### Crystals of space group Immm that contain nitrogen and their lattice parameter b, density, formation energy and lattice parameter a

For 16 crystals of space group Immm that contain nitrogen, we calculated the lattice parameter b, density, formation energy and lattice parameter a with PET-OMAD-S, running UPET 0.3.1. Here is what came out.

```
crystal    b (Å)  density (g/cm³)  formation energy (eV/atom)  a (Å)
YIn2N3     4.797              7.6                     -0.5265   3.34
Hf3BN2     4.586             13.1                     -1.5462   3.25
Zr3CN2     4.587              7.2                     -1.6788   3.25
Hf3GaN2    5.033             12.5                     -1.1298   3.21
Zr2HfN3    4.531              9.6                     -1.9684   3.20
Hf3AlN2    5.147             11.3                     -0.9654   3.18
Sc2GaN3    4.465              5.3                     -1.4109   3.10
Sc4AlN5    4.434              4.3                     -1.8917   3.10
Sc2TiN3    4.369              4.8                     -2.0615   3.08
Hf2Ti3N5   4.346              9.3                     -1.9301   3.08
Ti2Nb3CN4  4.309              7.2                     -1.3608   3.04
YAl2N3     4.557              4.9                     -1.3011   3.03
ScTi2N3    4.284              5.2                     -2.0141   3.02
Al2InN3    4.328              5.9                     -0.7145   3.00
Ti3CN2     4.224              5.4                     -1.6674   2.99
YAl4N5     4.391              4.6                     -1.2752   2.95
```

As a rough rule here, the larger the lattice parameter b, the larger the lattice parameter a. YAl4N5 and Ti2Nb3CN4 go against this. The lattice parameter b of YAl4N5 is larger (4.391 Å versus 4.309 Å), but its lattice parameter a, 2.95 Å, is smaller than the 3.04 Å of Ti2Nb3CN4. At the top end of the lattice parameter a column is YIn2N3 (3.34 Å), and at the bottom end is YAl4N5 (2.95 Å).